**Crystals that contain boron and their mean nearest-neighbour distance, formation energy and elastic constant C12**

The table below lists the mean nearest-neighbour distance, formation energy and elastic constant C12 of 9 crystals that contain boron, all calculated with PET-OMat-S+D3(BJ) in UPET 0.3.1.

```
crystal             mean nearest-neighbour distance (Å)  formation energy (eV/atom)  C12 (GPa)
InBSbP (R3m)                                       2.18                       0.120      36.48
AgBS2 (I-42d)                                      2.08                      -0.347      92.87
InB5N6 (P-62m)                                     1.52                      -0.773     244.59
Al2B2AsPN2 (P-6m2)                                 1.85                      -0.310     164.82
B4AsP3 (R3m)                                       1.96                      -0.334      57.00
AlGa2BN4 (P-42m)                                   1.74                      -0.832     149.62
InBAsP (R3m)                                       2.14                       0.136      36.60
B2PN (P-6m2)                                       1.69                       0.149     244.67
GaInBP3 (P3m1)                                     2.19                      -0.022      54.36
```

There is an inverse tendency here: a higher elastic constant C12 usually comes with a smaller mean nearest-neighbour distance. The tendency does not always hold. For AgBS2 the elastic constant C12 is 92.87 GPa, for B4AsP3 it is 57.00 GPa. The mean nearest-neighbour distance of AgBS2 is 2.08 Å, which is larger than the 1.96 Å of B4AsP3.